**Calculated density and lattice parameter a of crystals of space group I4/mmm that contain carbon**

Using GPAW, the density and lattice parameter a of 12 crystals of space group I4/mmm that contain carbon were calculated with PBE. The results are set out in the table below.

\begin{tabular}{lrr}
\hline
crystal & density (g/cm³) & a (Å) \\
\hline
LaPt2B2C & 11.402 & 3.90 \\
Zr2TaC3 & 8.970 & 3.27 \\
LaRh2B2C & 7.962 & 3.90 \\
MoC2 & 7.125 & 3.09 \\
YAg2B2C & 6.762 & 3.78 \\
YNi2B2C & 6.104 & 3.54 \\
BaC2 & 3.830 & 4.39 \\
SrC2 & 3.212 & 4.12 \\
CaSc2CO2 & 3.172 & 3.91 \\
Li2YB2C & 2.932 & 3.56 \\
CaC2 & 2.195 & 3.89 \\
MgC2 & 2.145 & 3.64 \\
\hline
\end{tabular}

- Of all the crystals listed, BaC2 has the largest lattice parameter a (4.39 Å) and MoC2 the smallest (3.09 Å).
- There is no obvious connection here between lattice parameter a and density.
- In the series MgC2 3.64 Å, CaC2 3.89 Å, SrC2 4.12 Å, BaC2 4.39 Å, only one element changes, moving down its group, and the lattice parameter a rises at each step.
- Although LaRh2B2C and CaSc2CO2 are almost alike in lattice parameter a (3.90 Å against 3.91 Å), they are clearly apart in density, with 7.962 g/cm³ and 3.172 g/cm³.